Calculations with PBE in VASP 6.6.1 gave the mean nearest-neighbour distance, density and maximum atomic spin moment shown here. The set covers 6 crystals of space group P6_3mc. The mean atomic mass is not a calculated result. It follows from the formula.

```
crystal     mean nearest-neighbour distance (Å)  density (g/cm³)  mean atomic mass (u)  max. spin moment of an atom (μB)
ScTaFe4                                   2.552              9.2                    75                             1.746
Li2Fe3TeO8                                1.965              4.8                    31                             3.745
Ti2Cr2AlN3                                2.133              5.1                    34                             2.270
MnPbS3                                    2.423              5.6                    72                             2.748
SrMnS3                                    2.523              3.8                    48                             2.773
GdCuSn                                    2.801              8.4                   113                             6.805
```

In most cases, where the mean atomic mass is higher, the mean nearest-neighbour distance is larger. Compare MnPbS3 and SrMnS3. MnPbS3 has the higher mean atomic mass, 72 u against 48 u. Its mean nearest-neighbour distance, 2.423 Å, is still smaller than the 2.523 Å of SrMnS3.